# How crystals of space group Cm that contain chlorine compare in band gap and volume per atom

For 7 crystals of space group Cm that contain chlorine, we calculate the band gap and volume per atom with r2SCAN, running the calculations in the unnamed code, and collect the results in the table below. The mean atomic mass does not come from the calculations. It follows directly from the chemical formula.

```
crystal	mean atomic mass (u)	band gap (eV)	volume per atom (Å³)
NaLi2Sc3N3Cl3	27	3.876	14.95
Cs4GeSnICl11	69	2.062	32.86
Ag10P2S8ICl3	68	1.780	22.13
Ag10P2S8I3Cl	76	1.503	23.36
In4BrCl3	81	1.389	30.46
In4Br3Cl	92	1.317	31.96
Cs4GeSnI11Cl	120	0.244	44.40
```

The volume per atom ranges from 14.95 Å³ for NaLi2Sc3N3Cl3 up to 44.40 Å³ for Cs4GeSnI11Cl. Where the volume per atom is larger, the mean atomic mass tends to be higher too. Compare Cs4GeSnICl11 with In4BrCl3. The volume per atom is larger for Cs4GeSnICl11, 32.86 Å³ against 30.46 Å³, and still the mean atomic mass of Cs4GeSnICl11 is lower: 69 u against 81 u.

These calculations do not show whether all of these crystals can actually be made, and some of them exist only on paper.